### Table of effective electron mass, minimum direct gap and formation energy for crystals that contain arsenic

Below you will find 12 crystals that contain arsenic, each with its effective electron mass, minimum direct gap and formation energy as calculated in VASP with PBEsol.

```json
[
  {"crystal": "B5As4P", "structure": "R3m", "electron mass (mₑ)": 0.304, "minimum direct gap (eV)": 2.51, "formation energy (eV/atom)": -0.096},
  {"crystal": "Na2AsPH8O10", "structure": "Pm", "electron mass (mₑ)": 0.668, "minimum direct gap (eV)": 4.33, "formation energy (eV/atom)": -1.507},
  {"crystal": "Al4SbAs3", "structure": "R3m", "electron mass (mₑ)": 0.319, "minimum direct gap (eV)": 0.67, "formation energy (eV/atom)": -0.322},
  {"crystal": "NaAs", "structure": "P2_12_12_1", "electron mass (mₑ)": 0.295, "minimum direct gap (eV)": 0.64, "formation energy (eV/atom)": -0.361},
  {"crystal": "K4AgAuSbAs", "structure": "Cm", "electron mass (mₑ)": 0.322, "minimum direct gap (eV)": 1.13, "formation energy (eV/atom)": -0.426},
  {"crystal": "Al3Ga4As6P", "structure": "I-4m2", "electron mass (mₑ)": 0.087, "minimum direct gap (eV)": 1.01, "formation energy (eV/atom)": -0.381},
  {"crystal": "La2AsN", "structure": "P3m1", "electron mass (mₑ)": 0.325, "minimum direct gap (eV)": 1.18, "formation energy (eV/atom)": -1.029},
  {"crystal": "AlGa4As4P", "structure": "I-4m2", "electron mass (mₑ)": 0.061, "minimum direct gap (eV)": 0.90, "formation energy (eV/atom)": -0.348},
  {"crystal": "CoAsS", "structure": "P2_13", "electron mass (mₑ)": 2.427, "minimum direct gap (eV)": 1.11, "formation energy (eV/atom)": -0.569},
  {"crystal": "CsNa2As", "structure": "Heusler", "electron mass (mₑ)": 0.074, "minimum direct gap (eV)": 0.58, "formation energy (eV/atom)": -0.285},
  {"crystal": "CsAsF6", "structure": "R-3", "electron mass (mₑ)": 0.930, "minimum direct gap (eV)": 5.36, "formation energy (eV/atom)": -2.483},
  {"crystal": "Al7AsP6", "structure": "R3m", "electron mass (mₑ)": 0.318, "minimum direct gap (eV)": 2.14, "formation energy (eV/atom)": -0.550}
]
```

On the whole, the effective electron mass goes down as the formation energy goes up: where the formation energy is higher, the effective electron mass is mostly smaller. The tendency does not hold for B5As4P and AlGa4As4P. Although B5As4P has a higher formation energy (-0.096 eV/atom against -0.348 eV/atom), its effective electron mass (0.304 mₑ) is larger than that of AlGa4As4P (0.061 mₑ). Another pair that does not fit is Al4SbAs3 and Al3Ga4As6P. Although Al4SbAs3 has the higher formation energy, at -0.322 eV/atom versus -0.381 eV/atom, its effective electron mass is larger: 0.319 mₑ against 0.087 mₑ for Al3Ga4As6P. The formation energy ranges from -2.483 eV/atom for CsAsF6 up to -0.096 eV/atom for B5As4P.

Keep in mind that calculations like these don't tell us whether all of these crystals can actually be made. Some of them exist only on paper.